Longitudinal speed of sound, Poisson's ratio, transverse speed of sound and minimum optical phonon frequency of selected crystals of space group C2/m

For 6 crystals of space group C2/m, the longitudinal speed of sound, Poisson's ratio, transverse speed of sound and minimum optical phonon frequency given below were computed with the unnamed plane-wave code at the LDA level.

```
crystal      longitudinal speed of sound (km/s)  Poisson's ratio  transverse speed of sound (km/s)  min. optical phonon at Γ (cm⁻¹)
Ca2HfSnO6                                  6.84           0.2865                               3.7                               44
TiTaAl2                                    5.73           0.2890                               3.1                               98
Ga3InCu4O8                                 6.15           0.3496                               3.0                               48
HfSnPb2O6                                  5.27           0.3120                               2.8                              −32
HfCd2SnO6                                  5.73           0.3641                               2.6                               27
Cu3Au4PdSn4                                3.73           0.3717                               1.7                               18
```

With some exceptions, the crystals with a higher transverse speed of sound also show a higher minimum optical phonon frequency. This tendency is not without exceptions. Although Ca2HfSnO6 has the higher transverse speed of sound (3.7 km/s against 3.1 km/s for TiTaAl2), its minimum optical phonon frequency of 44 cm⁻¹ is lower than that of TiTaAl2, 98 cm⁻¹. Among the crystals considered, TiTaAl2 has the highest minimum optical phonon frequency (98 cm⁻¹), while HfSnPb2O6 has the lowest (−32 cm⁻¹). Negative entries in the table of phonon frequencies correspond to imaginary frequencies. Their presence shows that the structure, as given, is unstable. Calculations of this sort leave open whether all the crystals can be produced, as some of them have not been realised beyond theory.